# Crystals of space group I4/mmm that contain nitrogen: computed band gap and lattice parameter c

For 8 crystals of space group I4/mmm that contain nitrogen, the band gap and lattice parameter c given here come from TPSS calculations run in VASP 6.6.1. The mean atomic mass needs no calculation of the crystal and is derived from the formula alone.

```
crystal  band gap (eV)  mean atomic mass (u)   c (Å)
Al2GaN3            2.7                  27.6  12.400
Sc2GaN3            0.5                  33.6  13.261
Ca2ZnN2            0.7                  34.7  12.604
Sr2ZnN2            0.7                  53.7  12.857
GaIn2N3            0.0                  56.9  13.610
Ba2BeN2            0.8                  62.3  12.168
Ba2CaN2            0.0                  68.6  15.485
Ba2ZnN2            0.5                  73.6  12.980
```

As a rule, though not strictly, the band gap falls as the lattice parameter c rises in this table. The tendency does not hold for Al2GaN3 and Ba2BeN2. With a larger lattice parameter c (12.400 Å against 12.168 Å), Al2GaN3 still has a larger band gap (2.7 eV against 0.8 eV).